This table lists the Poisson's ratio and bulk modulus of 12 crystals of three elements, which I calculated with SevenNet-0 in SevenNet 0.13.0. Unlike the other columns, the mean atomic mass needs no calculation beyond the formula.

```
crystal,structure,Poisson's ratio,bulk modulus (GPa),mean atomic mass (u)
InCo2Ni,I4/mmm,0.4073,148.78,72.84
MgMnO3,R-3,0.3054,148.24,25.45
FePI,Pmn2_1,0.3291,87.26,71.24
NbCrO4,Cmcm,0.3326,85.47,34.82
Al5In3O12,P1,0.2879,176.29,33.57
YbPd4Pt,Cmmm,0.3458,131.22,132.30
La5YO9,P3m1,0.4004,111.86,61.83
TaVN2,Amm2,0.3417,321.86,64.98
MgHg7O8,P3m1,0.4315,82.57,97.28
Hg6SeS5,P3m1,0.3837,46.29,120.23
ZnCo2Si,P4/mmm,0.3704,230.46,52.83
NbRe2Mo,C2/m,0.4332,295.43,140.32
```

Crystals with a higher mean atomic mass mostly have a higher Poisson's ratio as well. Against this tendency, the Poisson's ratio of FePI (0.3291) is lower than that of ZnCo2Si (0.3704), although FePI has a higher mean atomic mass (71.24 u against 52.83 u). The tendency likewise fails for YbPd4Pt against InCo2Ni. The mean atomic mass is higher for YbPd4Pt (132.30 u) than for InCo2Ni (72.84 u), while the Poisson's ratio is lower for YbPd4Pt (0.3458) than for InCo2Ni (0.4073). I find the highest Poisson's ratio for NbRe2Mo (0.4332) and the lowest Poisson's ratio for Al5In3O12 (0.2879).